This table holds lattice parameter a and density for 10 crystals of space group P-6m2 that contain sulfur. The values come from LDA calculations run in CP2K.

| crystal | a (Å) | density (g/cm³) |
|---|---|---|
| ZrMoS4 | 3.30 | 4.663 |
| Al2SeS | 3.61 | 3.059 |
| Mo2TeS3 | 3.22 | 6.161 |
| MgSnS2 | 3.99 | 3.078 |
| MoSnS4 | 3.34 | 5.058 |
| Ga2SeS | 3.64 | 4.691 |
| MoSnTe2S2 | 3.55 | 6.560 |
| V2SiS2N2 | 2.97 | 4.740 |
| In2SeS | 3.91 | 5.309 |
| V2SiAs2S2 | 3.62 | 4.853 |

The lattice parameters a do not follow the densities in any recognisable pattern.

These results do not show that each crystal can be made. Some of them exist only on paper.